**A look at density and mean nearest-neighbour distance across crystals of space group P-43m**

Below you'll find the density and mean nearest-neighbour distance of 9 crystals of space group P-43m. Everything was calculated in GPAW at the SCAN level. Just to be clear, the mean atomic mass comes from the formula, not from the calculations.

```
crystal     density (g/cm³)  mean nearest-neighbour distance (Å)  mean atomic mass (u)
Si3Sn5                 4.89                               2.6390                 84.73
NbAg3S4                4.15                               2.4083                 68.09
MgCd3S4                4.16                               2.4828                 61.22
AlGa3P4                3.64                               2.3664                 45.01
Al3InP4                3.08                               2.3953                 39.96
Si7Sn                  3.03                               2.3947                 39.41
Li4Zn4AsP3             4.01                               2.4790                 38.09
Si7Ge                  2.75                               2.3603                 33.65
Li3NbS4                1.81                               2.3645                 30.25
```

- In most cases, a crystal with a higher density also has a larger mean nearest-neighbour distance.
- One exception is NbAg3S4 against Li4Zn4AsP3: NbAg3S4 has the higher density (4.15 g/cm³ versus 4.01 g/cm³), but its mean nearest-neighbour distance is smaller, 2.4083 Å versus 2.4790 Å.
- The largest mean nearest-neighbour distance in the table belongs to Si3Sn5, at 2.6390 Å, and the smallest to Si7Ge, at 2.3603 Å.